# Change in volume per atom and distance to the site's neighbours for a set of point defects in crystals that contain selenium

All values in the table are calculated. They cover the change in volume per atom and distance to the site's neighbours of 8 point defects in crystals that contain selenium and come from PET-OMAD-S runs in UPET.

\begin{tabular}{lrrrr}
\hline
crystal & crystal structure & defect & change in volume (\%) & mean distance to neighbours (Å) \\
\hline
InAgSe2 & R-3m & 12.5\% Bi & 3.448 & 2.92 \\
Zn2SeS & P-4m2 & Br-doped, cell of 32 atoms & 2.167 & 2.65 \\
Cu3AsSe4 & I-42m & Ag-doped, cell of 32 atoms & 1.591 & 2.54 \\
InCuSe2 & I-42d & 10\% Sb & 0.915 & 2.76 \\
CsMo3Se3 & P6\_3/m & P-doped, cell of 28 atoms & -0.005 & 2.50 \\
Ga2CdSe4 & C2 & 10\% Si, +1.5\% biaxial strain in the (110) plane & -0.254 & 2.33 \\
Cd6TeSeS4 & P3m1 & Ga-doped, cell of 36 atoms & -0.573 & 2.35 \\
IrTeSe & R3 & P-doped, cell of 24 atoms & -2.460 & 2.46 \\
\hline
\end{tabular}

- On the whole, the distance to the site's neighbours is larger where the change in volume per atom is larger.
- Not every pair fits. Ga2CdSe4 with 10% Si has a change in volume per atom of -0.254 % and P-doped IrTeSe one of -2.460 %, yet the distance to the site's neighbours of Ga2CdSe4 with 10% Si (2.33 Å) is smaller than that of P-doped IrTeSe (2.46 Å).
- At the top end, InAgSe2 with 12.5% Bi reaches a change in volume per atom of 3.448 %, and at the bottom end P-doped IrTeSe has -2.460 %.